Here we collect Debye temperature, longitudinal speed of sound, elastic constant C11 and elastic constant C13 of 15 crystals of four elements, each value calculated with MACE-MPA-0 using MACE 0.3.16.

| crystal | elastic Debye temperature (K) | longitudinal speed of sound (km/s) | C11 (GPa) | C13 (GPa) |
|---|---|---|---|---|
| TiNb2CN2 (I4mm) | 673.1 | 8.187 | 504.0 | 149 |
| LaNdB4C4 (P4/m) | 632.7 | 7.751 | 454.1 | 83 |
| HfTaNbC3 (P3m1) | 617.4 | 7.242 | 593.5 | 210 |
| Li2TaAsO6 (R3) | 649.0 | 6.939 | 275.1 | 96 |
| Sc2Ga3In3O12 (R3) | 491.6 | 6.470 | 278.6 | 98 |
| Hf3VCN3 (I4mm) | 536.3 | 6.319 | 524.9 | 137 |
| EuTiSO2 (P4/mmm) | 470.4 | 6.317 | 276.1 | 54 |
| Sc2AlGa3P6 (P31m) | 334.2 | 5.764 | 103.2 | 56 |
| YAlAsN (P3m1) | 247.7 | 4.990 | 136.1 | 52 |
| Ta3Nb3As4C2 (P-3m1) | 292.4 | 4.847 | 228.9 | 167 |
| TiPbSeO2 (P4/mmm) | 341.1 | 4.774 | 219.7 | 27 |
| In2Ni2SnSb (P-4m2) | 239.1 | 3.756 | 108.7 | 44 |
| Li2Ga2CdSn (R3m) | 222.7 | 3.436 | 59.8 | 22 |
| Zn2GaAgTe4 (I-42m) | 186.5 | 3.385 | 54.5 | 34 |
| Th2BiIO2 (P4mm) | 219.9 | 3.158 | 128.3 | 41 |

- The table shows the elastic constant C11 mostly following the elastic constant C13: higher elastic constant C13, higher elastic constant C11.
- Sc2AlGa3P6 and TiPbSeO2 do not fit the tendency. With the higher elastic constant C13 (56 GPa against 27 GPa), Sc2AlGa3P6 still has the lower elastic constant C11 (103.2 GPa against 219.7 GPa).
- Likewise, the comparison of Ta3Nb3As4C2 with LaNdB4C4 runs against the tendency. Ta3Nb3As4C2 has the higher elastic constant C13, 167 GPa compared with 83 GPa, but its elastic constant C11 of 228.9 GPa is lower than the 454.1 GPa we compute for LaNdB4C4.
- HfTaNbC3 has the highest elastic constant C13 in the table, at 210 GPa, and Li2Ga2CdSn the lowest, at 22 GPa.